## Lattice parameter c and band gap, computed for crystals of space group P6/mmm that contain nitrogen

This table contains 8 crystals of space group P6/mmm that contain nitrogen with their lattice parameter c and band gap, calculated with LDA in VASP. Mean atomic mass is derived from the formula, not from the calculations.

```json
[
  {"crystal": "K2Zn3TeN2", "c (Å)": 5.8274, "band gap (eV)": 0.782, "mean atomic mass (u)": 53.74},
  {"crystal": "Rb2Zn3TeN2", "c (Å)": 6.1695, "band gap (eV)": 0.756, "mean atomic mass (u)": 65.34},
  {"crystal": "Cs2Zn3TeN2", "c (Å)": 6.5640, "band gap (eV)": 0.668, "mean atomic mass (u)": 77.20},
  {"crystal": "Cs2Zn3SeN2", "c (Å)": 6.6117, "band gap (eV)": 0.603, "mean atomic mass (u)": 71.12},
  {"crystal": "Cs2Zn3SN2", "c (Å)": 6.6346, "band gap (eV)": 0.580, "mean atomic mass (u)": 65.25},
  {"crystal": "Cs2Mg3SN2", "c (Å)": 6.6229, "band gap (eV)": 0.282, "mean atomic mass (u)": 49.85},
  {"crystal": "Cs2Co3SN2", "c (Å)": 6.4413, "band gap (eV)": 0.000, "mean atomic mass (u)": 62.84},
  {"crystal": "Cs2Zn3N2O", "c (Å)": 6.6882, "band gap (eV)": 0.000, "mean atomic mass (u)": 63.25}
]
```

Crystals with a larger lattice parameter c tend to have a smaller band gap. Cs2Zn3SN2 and Cs2Co3SN2 do not follow this tendency. The lattice parameter c of Cs2Zn3SN2 is larger (6.6346 Å vs. 6.4413 Å), yet its band gap is larger than that of Cs2Co3SN2 (0.580 eV vs. 0.000 eV).